Below are 19 crystals that contain tungsten. For each, Poisson's ratio and Debye temperature were calculated with LDA, using SIESTA.

```
crystal                   Poisson's ratio  elastic Debye temperature (K)
WSe3 (P6/mmm)                       0.280                         254.84
BaSrW2O8 (I-4)                      0.328                         288.97
TaW (CsCl type)                     0.354                         292.14
TaW (Cmmm)                          0.352                         293.75
Ta3W5 (Pmmm)                        0.323                         331.77
Ca2WMoO8 (I-4)                      0.369                         332.77
PtW3 (Cu3Au type)                   0.322                         352.49
WS2 (Pa-3)                          0.347                         354.70
WN (NiAs type)                      0.359                         432.99
RhW (P4/mmm)                        0.279                         448.39
TiWSi2 (P-6m2)                      0.295                         448.64
Ru3W (Pmmm)                         0.290                         481.26
BaWO3 (cubic perovskite)            0.288                         487.06
TaCo6W (P-6m2)                      0.291                         509.02
HfWN2 (P-6m2)                       0.237                         570.76
WO3 (P6/mmm)                        0.241                         579.45
ReW2O9 (Cmmm)                       0.283                         605.86
WO3 (ReO3 type)                     0.279                         606.99
VWN2 (P-3m1)                        0.240                         725.04
```

Where the Poisson's ratio is higher, the Debye temperature is mostly lower. Compare WN and WSe3. For WN, the Poisson's ratio is 0.359, for WSe3 it is 0.280. So the Poisson's ratio of WN is higher. But the Debye temperature of WN, 432.99 K, is higher than that of WSe3, 254.84 K. The Poisson's ratio is almost equal for WSe3 (0.280) and RhW (0.279). The Debye temperature is not: 254.84 K for WSe3, 448.39 K for RhW. Ca2WMoO8 has the highest Poisson's ratio in the table, 0.369. The lowest Poisson's ratio belongs to HfWN2, with 0.237.